## Table of minimum direct gap and electron affinity for films with (010) faces that contain oxygen

The following values of minimum direct gap and electron affinity for 8 films with (010) faces that contain oxygen are calculated, not measured. The calculations used HSE06@PBE as implemented in GPAW 26.7.0. All structures used here had previously been relaxed with PBE.

| crystal | crystal structure | film | minimum direct gap (eV) | electron affinity (eV) |
|---|---|---|---|---|
| Li2AlGaO4(010) | C2/m | 5.8 Å | 4.779 | 2.8 |
| ZrHfSO3(010) | – | 10 Å, S at the surface | 3.832 | 4.0 |
| GeSnO4(010) | P2_1/c | 4.7 Å | 3.511 | 6.1 |
| Cd2SnO4(010) | Pbam | 15.2 Å | 1.734 | 5.4 |
| ZrHfO4(010) | Pmmn | 3.6 Å | 5.596 | 1.9 |
| ZnCdO2(010) | Pmc2_1 | 12.1 Å | 1.647 | 5.2 |
| RbAlO2(010) | Pna2_1 | 4.0 Å | 3.767 | 1.7 |
| Ta2O5(010) | Pmmn | 19.7 Å | 3.911 | 3.9 |

The minimum direct gap ranges from 1.647 eV for ZnCdO2(010) to 5.596 eV for ZrHfO4(010). As a rule, though not always, a larger electron affinity comes with a smaller minimum direct gap. Li2AlGaO4(010) and RbAlO2(010) run against this trend. The electron affinity of Li2AlGaO4(010) is larger (2.8 eV versus 1.7 eV), while its minimum direct gap is larger (4.779 eV versus 3.767 eV). Comparing GeSnO4(010) with ZnCdO2(010) gives a further exception. Although the electron affinity is larger for GeSnO4(010) (6.1 eV) than for ZnCdO2(010) (5.2 eV), the minimum direct gap of GeSnO4(010) (3.511 eV) is larger than that of ZnCdO2(010) (1.647 eV).